We calculated the ionisation energy, minimum direct gap and electron affinity for 16 films with (11-20) faces with r2SCAN in the unnamed code. The results are given in the table. The calculations started from structures that had been relaxed with PBE.

<table>
<tr><th>crystal</th><th>crystal structure</th><th>film</th><th>ionisation energy (eV)</th><th>minimum direct gap (eV)</th><th>electron affinity (eV)</th></tr>
<tr><td>LiNbO3(11-20)</td><td>R3c</td><td>10.4 Å</td><td>6.99</td><td>3.550</td><td>3.445</td></tr>
<tr><td>MgZn3Se2S2(11-20)</td><td>P3m1</td><td>8.0 Å</td><td>6.26</td><td>2.842</td><td>3.423</td></tr>
<tr><td>Al2AsP(11-20)</td><td>R3m</td><td>4.0 Å</td><td>6.10</td><td>2.525</td><td>3.657</td></tr>
<tr><td>HgSnCO(11-20)</td><td>R3m</td><td>7.2 Å</td><td>5.50</td><td>0.911</td><td>4.652</td></tr>
<tr><td>CdHgTeSe(11-20)</td><td>P3m1</td><td>11.4 Å</td><td>5.47</td><td>1.147</td><td>4.324</td></tr>
<tr><td>In2SbP(11-20)</td><td>P3m1</td><td>4.4 Å</td><td>5.45</td><td>1.874</td><td>3.579</td></tr>
<tr><td>Ge3Sn(11-20)</td><td>R3m</td><td>4.2 Å, H-capped</td><td>5.12</td><td>2.159</td><td>3.295</td></tr>
<tr><td>GaInBAs3(11-20)</td><td>P3m1</td><td>7.9 Å</td><td>5.01</td><td>1.196</td><td>4.123</td></tr>
<tr><td>Al2Ga2InSb5(11-20)</td><td>R3m</td><td>6.7 Å</td><td>4.95</td><td>0.602</td><td>4.606</td></tr>
<tr><td>Pb4TeSeS2(11-20)</td><td>R3m</td><td>8.8 Å</td><td>4.92</td><td>1.598</td><td>3.383</td></tr>
<tr><td>GaAlSb2(11-20)</td><td>R3m</td><td>11.0 Å</td><td>4.90</td><td>0.881</td><td>4.080</td></tr>
<tr><td>AlGaPN(11-20)</td><td>R3m</td><td>8.7 Å</td><td>4.82</td><td>0.611</td><td>4.425</td></tr>
<tr><td>CoAgO2(11-20)</td><td>P6_3/mmc</td><td>7.2 Å</td><td>4.73</td><td>0.169</td><td>4.562</td></tr>
<tr><td>Na6BiSb(11-20)</td><td>P-6m2</td><td>13.6 Å</td><td>3.62</td><td>0.371</td><td>3.248</td></tr>
<tr><td>RbScO2(11-20)</td><td>P6_3/mmc</td><td>8.2 Å</td><td>3.02</td><td>2.389</td><td>0.626</td></tr>
<tr><td>Cs4PBr(11-20)</td><td>R-3m</td><td>9.4 Å</td><td>1.77</td><td>0.308</td><td>1.525</td></tr>
</table>

When the crystals were compared by ionisation energy and by minimum direct gap, a higher ionisation energy was mostly matched by a larger minimum direct gap. This did not hold for HgSnCO(11-20) and RbScO2(11-20). Although the ionisation energy was higher for HgSnCO(11-20) (5.50 eV) than for RbScO2(11-20) (3.02 eV), the minimum direct gap of HgSnCO(11-20) (0.911 eV) was smaller than that of RbScO2(11-20) (2.389 eV). The minimum direct gap was largest for LiNbO3(11-20) and smallest for CoAgO2(11-20), with values of 3.550 eV and 0.169 eV.